**Computed effective electron mass, effective hole mass and minimum direct gap for crystals of four elements**

For 14 crystals of four elements, the effective electron mass, effective hole mass and minimum direct gap were calculated with HSE06 using VASP 6.6.1, and the results are collected below. The geometries come from a prior relaxation with r2SCAN. The listed mean atomic mass derives from composition alone, not from the calculations.

| crystal | structure | electron mass (mₑ) | mean atomic mass (u) | hole mass (mₑ) | minimum direct gap (eV) |
|---|---|---|---|---|---|
| K2BiSbO4 | C2 | 0.6 | 59 | 1.520 | 2.687 |
| Ba2ZrTiS6 | Fm-3m | 0.3 | 61 | 0.558 | 0.744 |
| ZrSi2GeO8 | Pm | 0.7 | 29 | 1.625 | 3.201 |
| YSc2In2N5 | R3m | 0.6 | 48 | 0.411 | 2.836 |
| GaIn2As2P | I-4m2 | 0.1 | 80 | 0.126 | 0.867 |
| CaCdC2O6 | R-3 | 0.8 | 27 | 2.008 | 6.368 |
| MgZn2SeS2 | P3m1 | 0.2 | 50 | 0.414 | 2.849 |
| CuAu2PS4 | I-4 | 0.2 | 77 | 0.707 | 1.572 |
| Cs2BiSbO4 | C2 | 0.9 | 83 | 3.405 | 3.313 |
| Zn2BeSeS2 | P3m1 | 0.2 | 47 | 0.388 | 3.161 |
| Al2InAsP2 | P3m1 | 0.3 | 51 | 0.282 | 2.518 |
| ZrHf2TiO8 | C2/m | 1.1 | 52 | 2.037 | 4.126 |
| AgHgSI | Pmma | 0.3 | 117 | 1.300 | 2.330 |
| MgGaInO4 | Imma | 0.3 | 39 | 1.323 | 3.913 |

Cs2BiSbO4 has the largest effective hole mass (3.405 mₑ) and GaIn2As2P the smallest effective hole mass (0.126 mₑ). A larger effective electron mass mostly goes with a larger effective hole mass, though not in every case. Exceptions exist. One is Al2InAsP2, whose effective electron mass of 0.3 mₑ is larger than the 0.2 mₑ of CuAu2PS4, while its effective hole mass of 0.282 mₑ is smaller than the 0.707 mₑ of CuAu2PS4. For the 6 crystals that contain oxygen, the mean effective hole mass comes to 1.986 mₑ. The other crystals average 0.523 mₑ.